I run r2SCAN calculations in the unnamed plane-wave code for 7 crystals of space group I4_1/amd, and the table shows the resulting bulk modulus, band gap and longitudinal speed of sound.

| crystal | bulk modulus (GPa) | band gap (eV) | longitudinal speed of sound (km/s) |
|---|---|---|---|
| TiO2 | 199 | 2.53 | 8.5 |
| MoB | 325 | 0.00 | 8.5 |
| HfTiC2 | 249 | 0.00 | 7.4 |
| CaWO4 | 81 | 4.92 | 4.8 |
| MnB | 249 | 0.00 | 8.9 |
| Co3Ni2Pt | 224 | 0.00 | 5.6 |
| HfNbC2 | 280 | 0.00 | 7.4 |

I see a tendency for the band gap to be smaller in crystals whose bulk modulus is higher. The bulk modulus ranges from 81 GPa for CaWO4 up to 325 GPa for MoB.